The table lists the densities of states near the Fermi level of 12 crystals of space group P3m1 that contain arsenic, calculated with PBE in GPAW. The mean atomic mass is not a calculated result but follows from the formula.

\begin{tabular}{lrr}
\hline
crystal & DOS within 0.2 eV of the Fermi level (states/eV per atom) & mean atomic mass (u) \\
\hline
Al2AsN & 0.11 & 35.72 \\
CaAl2GaAs & 0.23 & 47.74 \\
Ga3AsN2 & 0.13 & 52.02 \\
GaBSbAs & 0.39 & 69.30 \\
Ga2InBAs4 & 0.06 & 70.60 \\
ZnInNiAs & 0.43 & 78.45 \\
AlGa3Sb3As & 0.04 & 84.54 \\
GaInSbAs & 0.12 & 95.31 \\
AlIn2Sb2As & 0.05 & 95.84 \\
NiRhBiAs & 0.67 & 111.38 \\
CoRhBiAs & 0.72 & 111.44 \\
Hg2AsBr & 0.15 & 139.00 \\
\hline
\end{tabular}

Comparing mean atomic mass with density of states near the Fermi level across the table reveals no clear pattern. Of all entries, CoRhBiAs has the highest density of states near the Fermi level, at 0.72 states/eV per atom, and AlGa3Sb3As the lowest, at 0.04 states/eV per atom. The 4 crystals that contain aluminium have a mean density of states near the Fermi level of 0.11 states/eV per atom, the others 0.33 states/eV per atom.